For 17 films that contain potassium we calculated ionisation energy, surface energy, electron affinity and minimum direct gap with PBEsol, using Quantum ESPRESSO, and collected the results in the table.

```
crystal,crystal structure,film,ionisation energy (eV),surface energy (J/m²),electron affinity (eV),minimum direct gap (eV)
K2SiF6(110),Fm-3m,11.5 Å,8.34,0.183,1.38,6.96
CsKSiF6(110),F-43m,9.1 Å,8.00,0.135,1.38,6.63
K3Na2Cl5(010),Immm,12.1 Å,6.31,0.119,1.34,4.96
KF(110),rock salt,9.4 Å,5.63,0.428,0.90,4.73
RbKCl2(11-20),R-3m,4.5 Å,5.98,0.223,1.35,4.63
Rb2K3Cl5(010),C2/m,5.3 Å,5.57,0.194,1.28,4.30
KCSN(010),Pbcm,16.4 Å,5.94,0.181,1.92,4.13
KIO3(010),P2_1/m,9.6 Å,6.48,0.183,3.02,3.46
KTcO4(001),I4_1/a,9.4 Å,7.67,0.148,4.24,3.43
KNaI2(11-20),R-3m,7.1 Å,5.28,0.203,2.06,3.22
KLaTiO4(100),P4/nmm,7.6 Å,4.62,0.838,1.65,3.01
K4TeSe(11-20),R-3m,5.6 Å,3.61,0.215,1.70,1.94
KInTe2(101),I4/mcm,5.5 Å,4.50,0.177,2.67,1.92
K2PtCl6(110),Fm-3m,13.7 Å,6.91,0.107,5.19,1.75
KMgSb(10-10),P6_3mc,4.2 Å,3.49,0.412,2.60,1.51
KSnAs(10-10),P6_3mc,3.6 Å,4.32,0.445,3.70,0.86
KCdSb(100),P4/nmm,11.9 Å,3.33,0.383,3.17,0.16
```

The largest minimum direct gap in the table belongs to K2SiF6(110), at 6.96 eV. At the other end is KCdSb(100), with 0.16 eV. In most pairs, the crystal with the larger electron affinity has the smaller minimum direct gap. The tendency does not hold for KTcO4(001) and KMgSb(10-10). The electron affinity of KTcO4(001) is larger, at 4.24 eV against 2.60 eV, but its minimum direct gap is larger: 3.43 eV against 1.51 eV. The 3 crystals that contain fluorine have a mean minimum direct gap of 6.11 eV. The others average 2.81 eV.